In this example we computed the density, shear modulus and bulk modulus of 6 crystals that contain antimony. Every calculation used SevenNet-l3i5+D3(BJ) and was run in SevenNet.

| crystal | structure | density (g/cm³) | shear modulus (GPa) | bulk modulus (GPa) |
|---|---|---|---|---|
| Na2NbSbO6 | R-3 | 5.0 | 59.8 | 145 |
| Sb2Te3 | R-3m | 6.6 | 16.9 | 40 |
| BiSb3Te4SeS | Cm | 6.7 | 16.3 | 37 |
| Bi2Sb2Te5Se | Pm | 7.2 | 15.7 | 36 |
| Bi2Sb2Se3S3 | Cm | 6.5 | 15.7 | 32 |
| SiSbTe3 | R-3 | 5.8 | 15.2 | 29 |

Looking down the shear modulus column, we found the largest value for Na2NbSbO6 (59.8 GPa) and the smallest for SiSbTe3 (15.2 GPa). When we sorted the crystals by bulk modulus, the shear modulus mostly rose along with it: where the bulk modulus was higher, the shear modulus was usually higher too.